**Calculated densities of states near the Fermi level for crystals that contain iron**

For 13 crystals that contain iron, the densities of states near the Fermi level given here come from r2SCAN+rVV10 calculations run in VASP. Structures used here come from an earlier relaxation with PBEsol. Mean atomic masses are taken from the formulas, not from the calculations.

```
crystal             DOS within 0.2 eV of the Fermi level (states/eV per atom)  mean atomic mass (u)
FeNi2Pt2 (Imm2)                                                          0.74                112.68
FeNi2Au (Pmma)                                                           0.68                 92.55
FePd (R-3m)                                                              0.79                 81.13
Sc6FeSb2 (P-62m)                                                         0.91                 63.23
MnFe2NiGe2 (P3m1)                                                        0.52                 61.76
FeNi3 (Cu3Au type)                                                       0.58                 57.98
Ti2FeSe2S2 (C2/m)                                                        0.54                 53.38
GaFe2P (P2_1)                                                            0.58                 53.10
Fe4N (Pm-3m)                                                             0.58                 47.48
FePdSi4 (R-3m)                                                           0.37                 45.77
Sr2FeRuO6 (P4/mmm)                                                       0.17                 42.81
FeCoB2 (Imma)                                                            0.40                 34.10
FeCoB2 (Pmn2_1)                                                          0.43                 34.10
```

Crystals with a higher mean atomic mass mostly have a higher density of states near the Fermi level as well, though not without exception. MnFe2NiGe2 and GaFe2P go against this tendency: MnFe2NiGe2 has the higher mean atomic mass (61.76 u against 53.10 u), yet its density of states near the Fermi level is lower (0.52 states/eV per atom against 0.58 states/eV per atom). The same deviation occurs for FeNi2Pt2 and Sc6FeSb2. With a mean atomic mass of 112.68 u against 63.23 u, FeNi2Pt2 has the higher mean atomic mass, while its density of states near the Fermi level (0.74 states/eV per atom) is lower than that of Sc6FeSb2 (0.91 states/eV per atom). Sc6FeSb2 has the highest density of states near the Fermi level in the table (0.91 states/eV per atom), and Sr2FeRuO6 has the lowest density of states near the Fermi level (0.17 states/eV per atom).